## Calculated volume per atom and density of crystals that contain indium

Below you will find 15 crystals that contain indium. Their volume per atom and density were computed with LDA in CP2K. The mean atomic mass in the table is not a calculated result. It follows directly from the formula.

```
crystal        structure  mean atomic mass (u)  volume per atom (Å³)  density (g/cm³)
AlGaIn2P4           Pmm2                 56.28                22.242             4.20
In2SbAs              R3m                106.58                30.662             5.77
AlInSbP             Pmm2                 73.63                26.309             4.65
InB3P2N2           P-6m2                 29.65                14.360             3.43
AlGa2InBi2As2         Pm                106.13                27.542             6.40
InSe              P6_3mc                 96.90                28.332             5.68
In2O3               R-3c                 55.53                12.563             7.34
InBAsP              Ima2                 57.88                18.379             5.23
GaIn2Se2S2          P3m1                 74.49                24.615             5.03
In2SbN               R3m                 91.35                23.120             6.56
AlGa4InP6           P3m1                 50.54                20.590             4.08
MgIn4CuS8          F-43m                 57.40                20.947             4.55
In6Sb2AsP3          P3m1                 91.69                28.182             5.40
InTlSe2           I4/mcm                119.29                26.367             7.51
Al5InAs6              Pm                 58.27                23.111             4.19
```

If you compare pairs of crystals, the one with the higher mean atomic mass mostly also has the larger volume per atom. The tendency does not hold for InTlSe2 and InSe. The mean atomic mass of InTlSe2 is 119.29 u and that of InSe is 96.90 u, but the volume per atom of InTlSe2 (26.367 Å³) is smaller than that of InSe (28.332 Å³). AlGaIn2P4 and In2O3 almost match in mean atomic mass, at 56.28 u and 55.53 u, but differ clearly in volume per atom, at 22.242 Å³ and 12.563 Å³.